# Elastic constant C12, lattice parameter c and elastic constant C11 for crystals of the WC type

For each of 12 crystals of the WC type, the table gives elastic constant C12, lattice parameter c and elastic constant C11. These are PBEsol results obtained with VASP 6.6.1.

\begin{tabular}{lrrr}
\hline
crystal & C12 (GPa) & c (Å) & C11 (GPa) \\
\hline
LiMg & 33 & 5.03 & 41.8 \\
RuMo & 251 & 4.40 & 473.7 \\
MgPt & 115 & 4.22 & 168.3 \\
ZrTe & 63 & 3.86 & 144.6 \\
ZrSe & 81 & 3.60 & 189.9 \\
HfSe & 88 & 3.59 & 208.6 \\
HfS & 106 & 3.41 & 254.7 \\
TiSe & 71 & 3.36 & 199.6 \\
WP & 145 & 3.19 & 394.3 \\
WB & 265 & 3.00 & 398.3 \\
TaC & 184 & 2.86 & 536.3 \\
MoN & 192 & 2.83 & 651.0 \\
\hline
\end{tabular}

- Lattice parameter c: maximum 5.03 Å (LiMg), minimum 2.83 Å (MoN).
- In most cases, the higher the elastic constant C11, the smaller the lattice parameter c.
- RuMo and TiSe depart from this. The elastic constant C11 of RuMo is higher (473.7 GPa against 199.6 GPa), but its lattice parameter c is larger (4.40 Å against 3.36 Å).
- The series TiSe 3.36 Å, ZrSe 3.60 Å, HfSe 3.59 Å replaces one element by the next below it in its group. The lattice parameter c rises at some steps and falls at others.